Bulk modulus, Poisson's ratio and density of selected crystals that contain zirconium

For 10 crystals that contain zirconium we give the bulk modulus, Poisson's ratio and density. All values were computed with MACE-MPA-0 using MACE 0.3.16.

| crystal | structure | bulk modulus (GPa) | Poisson's ratio | density (g/cm³) |
|---|---|---|---|---|
| Mg7Zr | Fm-3m | 42.1 | 0.29 | 2.375 |
| Li4ZrTiO6 | C2 | 113.8 | 0.24 | 3.750 |
| BaZrAl2O6 | P2_1/c | 114.1 | 0.27 | 4.409 |
| ZrTeO | P2_13 | 130.2 | 0.38 | 7.291 |
| ZrPtSi2 | Pmn2_1 | 150.4 | 0.37 | 9.044 |
| Zr4H7O | P-43m | 152.2 | 0.36 | 5.599 |
| BaSrZrRuO6 | F-43m | 161.8 | 0.30 | 6.109 |
| ZrHfGe2O8 | P422 | 223.2 | 0.35 | 7.108 |
| Zr2HfCN2 | I4/mmm | 265.6 | 0.24 | 9.055 |
| Zr3NbWMoN6 | Cm | 275.0 | 0.33 | 8.747 |

The highest density belongs to Zr2HfCN2 (9.055 g/cm³) and the lowest to Mg7Zr (2.375 g/cm³). Where the bulk modulus is higher, the density is mostly higher too. Compare ZrHfGe2O8 with ZrPtSi2: the bulk modulus is 223.2 GPa and 150.4 GPa respectively, so ZrHfGe2O8 has the higher bulk modulus, yet its density is lower (7.108 g/cm³ against 9.044 g/cm³). Likewise, Zr4H7O and ZrTeO do not follow the pattern. Zr4H7O has the higher bulk modulus, 152.2 GPa against 130.2 GPa. Its density, however, is lower than the one obtained for ZrTeO: 5.599 g/cm³ compared with 7.291 g/cm³.